We calculated the effective electron mass, lattice parameter c, effective hole mass and formation energy of 7 crystals of space group Cmm2 with LDA in GPAW. The results are collected in the table.

| crystal | electron mass (mₑ) | c (Å) | hole mass (mₑ) | formation energy (eV/atom) |
|---|---|---|---|---|
| HfSiGe2O8 | 0.362 | 5.836 | 1.555 | −2.64 |
| HfGeSn2O8 | 0.287 | 6.213 | 1.536 | −2.44 |
| ZrGeSn2O8 | 0.312 | 6.219 | 1.549 | −2.43 |
| TiGeSn2O8 | 0.945 | 6.091 | 1.473 | −2.34 |
| SiGe2SnO8 | 0.274 | 5.818 | 1.312 | −2.24 |
| SiGeSn2O8 | 0.256 | 5.978 | 1.425 | −2.23 |
| Al3GaSb2As2 | 0.124 | 5.866 | 0.154 | −0.26 |

In general, the formation energy is lower where the effective hole mass is larger. The tendency fails for ZrGeSn2O8 and HfGeSn2O8. Although ZrGeSn2O8 has the larger effective hole mass, 1.549 mₑ against 1.536 mₑ, its formation energy of −2.43 eV/atom is higher than the −2.44 eV/atom of HfGeSn2O8.

The formation energy decreases steadily down the group in the series TiGeSn2O8 −2.34 eV/atom, ZrGeSn2O8 −2.43 eV/atom, HfGeSn2O8 −2.44 eV/atom. Among these crystals, the formation energy is highest for Al3GaSb2As2, at −0.26 eV/atom, and lowest for HfSiGe2O8, at −2.64 eV/atom.